# Band gaps computed for crystals of four elements

Calculated band gaps of 10 crystals of four elements (RPBE, Quantum ESPRESSO 7.5). All calculations used structures relaxed earlier with LDA. Unlike the other columns, the mean atomic mass is taken from the formula.

| crystal | structure | mean atomic mass (u) | band gap (eV) |
|---|---|---|---|
| LaYSi2O7 | C2 | 36.0 | 5.27 |
| Cd4PbSeS4 | I-4m2 | 86.4 | 1.31 |
| K2PtSeS | Pmmm | 76.9 | 1.10 |
| Al4SbAs2P | R3m | 51.3 | 0.47 |
| La2TiRuO6 | Fm-3m | 52.3 | 0.41 |
| NaCu2Au2P4 | P-3m1 | 74.2 | 0.00 |
| HfTiCN | P-6m2 | 63.1 | 0.00 |
| BaSrNb2O6 | P4/mmm | 50.7 | 0.00 |
| SrCaNb2O6 | P4/mmm | 41.0 | 0.00 |
| SrNb2SnO6 | P4/mmm | 48.8 | 0.00 |

No clear link between band gap and mean atomic mass appears in these data.